The lattice parameter a and formation energy of crystals of space group P3m1 that contain carbon

Using RPBE in VASP, we obtain the lattice parameter a and formation energy of 12 crystals of space group P3m1 that contain carbon. The table below lists the results.

| crystal | a (Å) | formation energy (eV/atom) |
|---|---|---|
| TaVC | 3.04 | -0.535 |
| Ta3VC2 | 3.10 | -0.584 |
| TiTaC | 3.10 | -0.624 |
| TaWC | 3.11 | -0.361 |
| Ta3WC2 | 3.13 | -0.509 |
| Ta3MoC2 | 3.13 | -0.530 |
| Ta3NbC2 | 3.14 | -0.630 |
| TaNbC | 3.15 | -0.583 |
| TiSiC2 | 3.22 | -0.182 |
| HfSiC2 | 3.34 | -0.154 |
| ZrSiC2 | 3.35 | -0.108 |
| Si3Sn2C3 | 3.55 | 0.557 |

Where the lattice parameter a is larger, the formation energy is mostly higher too. Compared with TaVC, Ta3NbC2 has a larger lattice parameter a, 3.14 Å against 3.04 Å, but a formation energy that is lower, -0.630 eV/atom against -0.535 eV/atom.